This data set lists the band gap and mean nearest-neighbour distance of 13 sheets that contain bromine, all calculated with r2SCAN in VASP 6.6.1.

| crystal | band gap (eV) | mean nearest-neighbour distance (Å) |
|---|---|---|
| Cd4IBr5Cl2 | 3.6 | 2.761 |
| Bi2Br3Cl3 | 3.6 | 2.781 |
| Bi2Br5Cl | 3.4 | 2.826 |
| Cd4I3Br3Cl2 | 3.2 | 2.795 |
| Sb2As2I6Br3Cl3 | 3.1 | 2.532 |
| PbIBr | 3.1 | 3.116 |
| CrGaBr6 | 2.3 | 2.514 |
| BiSbBr2O2 | 2.1 | 2.526 |
| MgGeBr6 | 2.0 | 2.520 |
| Cr2I3Br3 | 1.6 | 2.604 |
| V2Br3Cl2F | 0.6 | 2.269 |
| TiBrO | 0.0 | 2.203 |
| Zn3FeBr8 | 0.0 | 2.621 |

As a rule, though not without exceptions, the crystals whose band gap is larger are also those whose mean nearest-neighbour distance is larger. Set against Zn3FeBr8, CrGaBr6 breaks the pattern: with 2.3 eV its band gap is larger than the 0.0 eV of Zn3FeBr8, but with 2.514 Å its mean nearest-neighbour distance is smaller than the 2.621 Å of Zn3FeBr8.